The table lists 7 crystals that contain aluminium with their minimum direct gap, density and effective hole mass. All values were calculated with PBE in GPAW.

```
crystal              minimum direct gap (eV)  density (g/cm³)  hole mass (mₑ)
Al4SiGeS10 (Pmn2_1)                     2.06            2.507           1.890
Al2Ga2AsP3 (Pm)                         1.38            3.448           0.285
YAl3B2N6 (P3m1)                         2.55            3.731           0.767
ScAlSb2 (R3m)                           1.25            3.975           0.370
Li2AlGaTe4 (I-4)                        1.94            4.194           0.384
Ga3AlAs4 (Amm2)                         0.44            4.658           0.077
InAlN2 (R3m)                            0.77            5.328           0.319
```

The density and the minimum direct gap tend to move in opposite directions. Where the density is higher, the minimum direct gap is mostly smaller. Not every pair follows this. YAl3B2N6 has a density of 3.731 g/cm³, and Al4SiGeS10 one of 2.507 g/cm³. The minimum direct gap of YAl3B2N6 is larger, however, at 2.55 eV compared with 2.06 eV. Of all entries, InAlN2 has the highest density (5.328 g/cm³). At the other end stands Al4SiGeS10, with 2.507 g/cm³. Such calculations do not settle whether these crystals can all be made. Some have only been described on paper.